Lattice parameter a, elastic constant C44 and Young's modulus calculated for crystals of the Cu3Au type that contain scandium

VASP calculations at the PBE level were carried out for 7 crystals of the Cu3Au type that contain scandium, and the resulting lattice parameter a, elastic constant C44 and Young's modulus are tabulated below.

| crystal | a (Å) | C44 (GPa) | Young's modulus (GPa) |
|---|---|---|---|
| ScZr3 | 4.53 | 47 | 92.40 |
| ScGa3 | 4.12 | 34 | 92.62 |
| ScIn3 | 4.54 | 21 | 57.18 |
| ScIr3 | 3.94 | 166 | 296.69 |
| ScPd3 | 4.01 | 83 | 161.72 |
| ScPt3 | 4.01 | 115 | 242.65 |
| Mg3Sc | 4.51 | 43 | 43.60 |

Crystals with a larger lattice parameter a tend to have a lower Young's modulus. This tendency is not followed by ScZr3 and Mg3Sc. Although ScZr3 has the larger lattice parameter a (4.53 Å against 4.51 Å), its Young's modulus is higher (92.40 GPa against 43.60 GPa). The highest Young's modulus in the table is found for ScIr3 (296.69 GPa), the lowest for Mg3Sc (43.60 GPa).